For 18 selenium-doped crystals, the distance to the site's neighbours and change in volume per atom were calculated with PBEsol, using Quantum ESPRESSO 7.5, and are collected in the table below.

```
crystal        crystal structure                                                                defect  mean distance to neighbours (Å)  change in volume (%)
In3AsP2                     P3m1                                            Se-doped, cell of 24 atoms                           2.7344                 2.294
In5As3P2                     R3m                                            Se-doped, cell of 30 atoms                           2.7459                 1.563
ZrTiCN                       R3m                                            Se-doped, cell of 28 atoms                           2.4709                 4.870
NaCl                   rock salt                                            Se-doped, cell of 54 atoms                           2.9068                 0.905
VTl3S4                     I-43m                                            Se-doped, cell of 32 atoms                           2.2907                 0.547
AlN                    rock salt                                            Se-doped, cell of 32 atoms                           2.2891                 8.384
AlIn2Sb2As                  P3m1                                            Se-doped, cell of 24 atoms                           2.6948                −0.735
YSc2N3                      Pmmm                                            Se-doped, cell of 24 atoms                           2.5602                 5.437
ScInN2                    P4/mmm                                            Se-doped, cell of 32 atoms                           2.5270                 4.876
HgTe                 zinc blende                                            Se-doped, cell of 32 atoms                           2.6884                −1.099
KCl                    rock salt                                            Se-doped, cell of 32 atoms                           3.2142                 1.414
RbCl                        Cmmm   Se-doped, −1.2% biaxial strain in the (110) plane, cell of 32 atoms                           3.4243                 1.427
Al2PN                        R3m  Se-doped, −1.5% biaxial strain in the (0001) plane, cell of 28 atoms                           2.3768                 0.203
CdSnSbP                      R3m                                            Se-doped, cell of 28 atoms                           2.7200                 1.410
TiN                       I4/mmm  Se-doped, −0.75% biaxial strain in the (001) plane, cell of 32 atoms                           2.3251                 2.437
Sr3Sc2Cu2S2O5             I4/mmm                                            Se-doped, cell of 28 atoms                           2.5326                 1.355
B3As2P                      Imm2                                            Se-doped, cell of 30 atoms                           2.1048                 0.119
Ga4PN3                     P-43m                                            Se-doped, cell of 32 atoms                           2.3545                 0.842
```

The change in volume per atom does not rise or fall with the distance to the site's neighbours in any consistent manner here. Se-doped VTl3S4 and Se-doped AlN almost share a distance to the site's neighbours (2.2907 Å, 2.2891 Å), while their change in volume per atom values, 0.547 % and 8.384 %, lie clearly apart. With 3.4243 Å, the distance to the site's neighbours of Se-doped RbCl is the largest in the table. The distance to the site's neighbours of Se-doped B3As2P, 2.1048 Å, is the smallest.